The table covers 13 crystals that contain gallium. Their density and volume per atom were not measured but calculated, using r2SCAN+D3(BJ) as implemented in GPAW. Mean atomic masses were taken from the formulas, not from the calculations.

| crystal | density (g/cm³) | mean atomic mass (u) | volume per atom (Å³) |
|---|---|---|---|
| GaIn2Te4 (P3m1) | 5.719 | 115.68 | 33.59 |
| ScGaTe3 (P3m1) | 5.220 | 99.50 | 31.65 |
| Ga8Te3Se5 (P3m1) | 5.201 | 83.46 | 26.65 |
| Ga4TeSe3 (P2/m) | 5.134 | 80.43 | 26.01 |
| Ga3SbAs2 (P3m1) | 5.444 | 80.13 | 24.44 |
| Al2Ga2Se3S (P3m1) | 4.016 | 57.80 | 23.90 |
| Ga2SeS (Cm) | 4.509 | 62.62 | 23.06 |
| GaAs (wurtzite) | 5.320 | 72.32 | 22.57 |
| AlGa3As2P2 (Cmm2) | 4.342 | 55.99 | 21.42 |
| Ga3AsP2 (Imm2) | 4.555 | 57.67 | 21.02 |
| Al2GaP3 (Cc) | 2.950 | 36.10 | 20.32 |
| GaSe (rock salt) | 6.192 | 74.35 | 19.94 |
| GaB3P4 (P-43m) | 3.442 | 28.26 | 13.63 |

At the two ends of the range of volume per atom stood GaIn2Te4 with 33.59 Å³ and GaB3P4 with 13.63 Å³. In most pairs of crystals, the one with the higher mean atomic mass also had the larger volume per atom.

Not every pair followed it. GaSe had a higher mean atomic mass than Al2Ga2Se3S (74.35 u against 57.80 u), but a volume per atom of 19.94 Å³, which was smaller than the 23.90 Å³ of Al2Ga2Se3S. The 4 crystals that contain tellurium had a mean volume per atom of 29.48 Å³, the others one of 21.14 Å³.